The volume per atom and density of crystals of space group P4/nmm

This table collects calculated volume per atom and density for 10 crystals of space group P4/nmm. The calculations were carried out in VASP with TM. The mean atomic mass in the table is not a calculated result, as it follows directly from the chemical formula.

| crystal | mean atomic mass (u) | volume per atom (Å³) | density (g/cm³) |
|---|---|---|---|
| TaAu | 188.96 | 17.300 | 18.137 |
| HfTaSi | 129.17 | 17.476 | 12.274 |
| LaPbO | 120.70 | 23.727 | 8.447 |
| ZrTaSi | 100.09 | 17.923 | 9.273 |
| LaSnO | 91.21 | 22.800 | 6.642 |
| TaVSi | 86.66 | 15.346 | 9.377 |
| TiTaSi | 85.63 | 16.361 | 8.691 |
| WMoSi4 | 65.36 | 13.281 | 8.172 |
| MgAgP | 54.38 | 17.195 | 5.252 |
| MgCuP | 39.61 | 14.605 | 4.503 |

Crystals whose mean atomic mass is higher mostly turn out to have a higher density as well. LaPbO goes against this. Its mean atomic mass is higher than that of TaVSi (120.70 u against 86.66 u), yet its density is lower (8.447 g/cm³ against 9.377 g/cm³). It may seem surprising that LaPbO is less dense than TaVSi when its atoms are heavier. The explanation is that they take up more room, 23.727 Å³ per atom compared with 15.346 Å³, and since density is mean atomic mass over volume per atom, this is enough to give LaPbO the lower density. Taking the 5 crystals that contain tantalum on their own gives a mean density of 11.550 g/cm³, while the rest of the table averages 6.603 g/cm³.